For 8 crystals that contain sulfur, the table reports shear modulus, Poisson's ratio and isotopically pure lattice thermal conductivity at 300 K. All entries come from PBEsol calculations run in Quantum ESPRESSO.

```
crystal              shear modulus (GPa)  Poisson's ratio  lattice thermal conductivity at 300 K, single isotopes (W/(m K))
Cd2TeS (P-4m2)                     14.87             0.36                                                                 4
CdHgS2 (P3m1)                      16.26             0.38                                                                 2
Li8Se3S (Pm-3m)                    28.38             0.19                                                                 7
BeSO4 (I-4)                        33.10             0.12                                                                15
Li2S (antifluorite)                33.62             0.18                                                                14
PtS (P4_2/mmc)                     33.90             0.39                                                                60
SrS (rock salt)                    34.65             0.23                                                                13
NaNbS2 (P6_3/mmc)                  52.68             0.24                                                                14
```

At 0.39, the Poisson's ratio of PtS is the highest listed. BeSO4 sits at the other end with 0.12. Here, Poisson's ratio and isotopically pure lattice thermal conductivity at 300 K show no consistent connection.